This table holds calculated formation energy, mean nearest-neighbour distance and minimum optical phonon frequency for 6 crystals that contain fluorine. The method is PW91, and the program is SIESTA. Unlike the other columns, mean atomic mass is taken from the formula rather than calculated.

\begin{tabular}{lrrrrr}
\hline
crystal & structure & formation energy (eV/atom) & mean atomic mass (u) & mean nearest-neighbour distance (Å) & min. optical phonon at Γ (cm⁻¹) \\
\hline
LiZnAlF6 & P312 & -3.1368 & 23.70 & 1.8857 & 139 \\
CuSbF4 & Cmmm & -1.8540 & 43.55 & 2.1416 & -64 \\
GaH2F & P4/mmm & -0.7365 & 22.68 & 1.7986 & 74 \\
CaLiAlF6 & P312 & -3.7305 & 20.89 & 1.9102 & 122 \\
InH2F & P4/mmm & -0.6841 & 33.96 & 1.9729 & 63 \\
ScH2F & P4/mmm & -1.5693 & 16.49 & 1.9636 & -251 \\
\hline
\end{tabular}

Crystals with a higher minimum optical phonon frequency mostly have a smaller mean nearest-neighbour distance. Compare LiZnAlF6 with GaH2F. With 139 cm⁻¹, LiZnAlF6 has the higher minimum optical phonon frequency (against 74 cm⁻¹), yet its mean nearest-neighbour distance of 1.8857 Å is larger than the 1.7986 Å of GaH2F. The highest minimum optical phonon frequency belongs to LiZnAlF6 (139 cm⁻¹), the lowest to ScH2F (−251 cm⁻¹). A negative entry stands for an imaginary frequency. Such a mode means that the structure is not stable as given.